Here are the calculated maximum zone-centre phonon frequency without LO shift and volume per atom of 19 crystals of four elements. Method: SevenNet-0+D3(BJ), run in SevenNet.

| crystal | max. phonon at Γ, no LO shift (cm⁻¹) | volume per atom (Å³) |
|---|---|---|
| NaMgHCl2 (P2/m) | 1958 | 17.4 |
| LuYAl2O6 (I-42m) | 798 | 10.0 |
| LaNbGe2O6 (Amm2) | 789 | 17.1 |
| NaLaTi2O6 (Amm2) | 752 | 11.7 |
| Ba2NbBiO6 (Amm2) | 736 | 16.9 |
| YSc4AlN6 (Cm) | 723 | 11.3 |
| KLiMn3O6 (C2) | 582 | 12.3 |
| In2BrClO2 (Pmm2) | 544 | 21.0 |
| RbKBi2F8 (P2/m) | 420 | 17.8 |
| Li6LaYBi4 (P2/m) | 337 | 22.5 |
| AlInSbAs (Pmm2) | 311 | 28.6 |
| Ga6In2Se5S3 (P3m1) | 301 | 24.8 |
| GaInSeS (P-6m2) | 278 | 25.8 |
| In8TeSe4S3 (P3m1) | 273 | 28.9 |
| GeSn3Se7S (Pm) | 264 | 24.4 |
| GaInTeSe (P3m1) | 239 | 29.6 |
| ScSbTeSe2 (R3m) | 237 | 26.5 |
| Sb4Te2Se3S (Cm) | 218 | 27.8 |
| InSbTeSe2 (R3m) | 182 | 27.3 |

The volume per atom is largest for GaInTeSe, with 29.6 Å³, and smallest for LuYAl2O6, with 10.0 Å³. The maximum zone-centre phonon frequency without LO shift and the volume per atom mostly run against each other: a higher maximum zone-centre phonon frequency without LO shift usually means a smaller volume per atom. Not all crystals follow this. NaMgHCl2 has a higher maximum zone-centre phonon frequency without LO shift than YSc4AlN6, 1958 cm⁻¹ against 723 cm⁻¹. Its volume per atom, 17.4 Å³, is still larger than the 11.3 Å³ of YSc4AlN6. A further case is AlInSbAs against GeSn3Se7S. With 311 cm⁻¹, AlInSbAs's maximum zone-centre phonon frequency without LO shift is higher than the 264 cm⁻¹ of GeSn3Se7S. Even so, AlInSbAs's volume per atom of 28.6 Å³ is larger than the 24.4 Å³ of GeSn3Se7S. The mean volume per atom is 26.9 Å³ for the 8 crystals that contain selenium and 17.0 Å³ for the rest.